Distance to the site's neighbours and substitution energy for germanium-doped crystals

Here is what I got for 8 germanium-doped crystals. The table lists their distance to the site's neighbours and substitution energy, all calculated with PET-MAD-S 1.6 in UPET 0.3.1.

| crystal | crystal structure | defect | mean distance to neighbours (Å) | substitution energy (eV) |
|---|---|---|---|---|
| AlInB2P4 | R3m | Ge-doped, cell of 32 atoms | 2.353 | −0.11 |
| GaAlSb2 | R3m | Ge-doped, cell of 28 atoms | 2.691 | 0.80 |
| PdRuSi4 | R-3m | Ge-doped, cell of 24 atoms | 2.700 | 0.45 |
| Ti5Ga4 | P6_3/mcm | Ge-doped, cell of 36 atoms | 2.708 | −0.69 |
| Ti2Al9W | P4/mmm | Ge-doped, cell of 24 atoms | 2.814 | 0.44 |
| YAl2 | cubic Laves | Ge-doped, cell of 24 atoms | 2.819 | −0.01 |
| Ga3Te4 | I4_1/amd | Ge-doped, cell of 28 atoms | 2.929 | 0.59 |
| GaTe | rock salt | Ge-doped, cell of 54 atoms | 2.953 | 0.50 |

Ge-doped GaAlSb2 has the highest substitution energy in the table at 0.80 eV, and Ge-doped Ti5Ga4 has the lowest substitution energy at −0.69 eV. I can't see any clear relation between the distance to the site's neighbours and the substitution energy in this table. Ge-doped PdRuSi4 and Ge-doped Ti5Ga4 have nearly the same distance to the site's neighbours (2.700 Å and 2.708 Å), but their substitution energy differs clearly: 0.45 eV against −0.69 eV. The defects are neutral, and their energies refer to atoms exchanged with the pure elements.